Drude plasma energy, density of states near the Fermi level and lattice parameter b in crystals of space group F222 that contain silicon

Calculations with PBEsol, performed in GPAW 26.7.0, provide the Drude plasma energy, density of states near the Fermi level and lattice parameter b of 7 crystals of space group F222 that contain silicon, which are shown in the table.

```
crystal  Drude plasma energy (eV)  DOS within 0.2 eV of the Fermi level (states/eV per atom)   b (Å)
HfTiSi4                       5.4                                                      0.338  8.3928
ZrTiSi4                       5.2                                                      0.351  8.4142
TiTaSi4                       4.3                                                      0.256  8.2480
TiNbSi4                       4.2                                                      0.257  8.2512
TiVSi4                        3.8                                                      0.330  8.0548
TiWSi4                        3.5                                                      0.334  8.2022
TiMoSi4                       3.3                                                      0.363  8.1904
```

In general, the Drude plasma energy is higher where the lattice parameter b is larger, with some exceptions. A case that does not fit is that of ZrTiSi4 and HfTiSi4. The lattice parameter b is 8.4142 Å for ZrTiSi4 and 8.3928 Å for HfTiSi4, and the Drude plasma energy is 5.2 eV and 5.4 eV, so the crystal with the larger lattice parameter b here has the lower Drude plasma energy. In the series TiVSi4 8.0548 Å, TiNbSi4 8.2512 Å, TiTaSi4 8.2480 Å, only one element changes, moving down a group of the periodic table, but the lattice parameter b neither rises nor falls all the way.